### A table of mean nearest-neighbour distance and minimum direct gap for crystals that contain oxygen

Using PBEsol+U in VASP, we obtain the mean nearest-neighbour distance and minimum direct gap of 9 crystals that contain oxygen. The table below lists the results. The mean atomic mass is listed for reference. It was not computed. It is fixed by the formula.

```
crystal             mean nearest-neighbour distance (Å)  mean atomic mass (u)  minimum direct gap (eV)
WMoO6 (Fm-3m)                                     1.894                    47                     0.33
Ba2ZrTiO6 (Amm2)                                  2.157                    51                     2.76
TiSnO4 (I4_1md)                                   1.994                    38                     2.12
GeSnO4 (Cmmm)                                     1.939                    43                     0.83
HfSnO4 (I4_1md)                                   2.068                    60                     2.23
Sr2ZrTiO6 (Fm-3m)                                 2.146                    41                     2.66
BaSrTi2O6 (Fm-3m)                                 2.148                    42                     2.08
PbTiO3 (P4mm)                                     2.045                    61                     2.14
BaSrZrTiO6 (F-43m)                                2.167                    46                     2.72
```

A rough rule holds in this set. A larger mean nearest-neighbour distance tends to come with a larger minimum direct gap. Treat it as a tendency only. Here is a case that breaks the rule. BaSrTi2O6 has a mean nearest-neighbour distance of 2.148 Å, HfSnO4 one of 2.068 Å. So the mean nearest-neighbour distance is larger for BaSrTi2O6. Its minimum direct gap is 2.08 eV, though, and that is smaller than 2.23 eV for HfSnO4. The mean minimum direct gap is 2.41 eV for the 6 crystals that contain titanium. It is 1.13 eV for the others in the table. Which crystal has the largest minimum direct gap? It is Ba2ZrTiO6, at 2.76 eV. The smallest belongs to WMoO6, at 0.33 eV.